Listed here are 13 crystals that contain palladium with their c-axis Drude plasma energy and Young's modulus, all calculated with PBEsol using VASP.

```json
[
  {"crystal": "PdIr", "structure": "P4/mmm", "c-axis Drude plasma energy (eV)": 7.587, "Young's modulus (GPa)": 347.04},
  {"crystal": "CoNiPd", "structure": "P3m1", "c-axis Drude plasma energy (eV)": 5.555, "Young's modulus (GPa)": 249.93},
  {"crystal": "FePd", "structure": "P4/mmm", "c-axis Drude plasma energy (eV)": 6.330, "Young's modulus (GPa)": 236.03},
  {"crystal": "TaPd", "structure": "P4/nmm", "c-axis Drude plasma energy (eV)": 3.881, "Young's modulus (GPa)": 189.53},
  {"crystal": "NiPd", "structure": "WC type", "c-axis Drude plasma energy (eV)": 6.059, "Young's modulus (GPa)": 174.99},
  {"crystal": "V3Pd2", "structure": "I4/mmm", "c-axis Drude plasma energy (eV)": 3.392, "Young's modulus (GPa)": 168.18},
  {"crystal": "V2Pd", "structure": "P4/nmm", "c-axis Drude plasma energy (eV)": 3.001, "Young's modulus (GPa)": 147.75},
  {"crystal": "LaPd2Ge2", "structure": "I4/mmm", "c-axis Drude plasma energy (eV)": 6.156, "Young's modulus (GPa)": 115.57},
  {"crystal": "HgPd", "structure": "P4/mmm", "c-axis Drude plasma energy (eV)": 7.913, "Young's modulus (GPa)": 104.94},
  {"crystal": "InPd2Sb", "structure": "P-6m2", "c-axis Drude plasma energy (eV)": 4.561, "Young's modulus (GPa)": 82.58},
  {"crystal": "InAu2Pd", "structure": "I-4m2", "c-axis Drude plasma energy (eV)": 8.377, "Young's modulus (GPa)": 77.83},
  {"crystal": "AgPdSnSb", "structure": "P3m1", "c-axis Drude plasma energy (eV)": 5.107, "Young's modulus (GPa)": 71.69},
  {"crystal": "GaAuPdSn", "structure": "P3m1", "c-axis Drude plasma energy (eV)": 6.323, "Young's modulus (GPa)": 44.03}
]
```

The Young's modulus ranges from 44.03 GPa for GaAuPdSn to 347.04 GPa for PdIr. No clear pattern links the c-axis Drude plasma energy to the Young's modulus in these data. FePd and GaAuPdSn have nearly the same c-axis Drude plasma energy (6.330 eV and 6.323 eV) but clearly different Young's moduli (236.03 GPa and 44.03 GPa).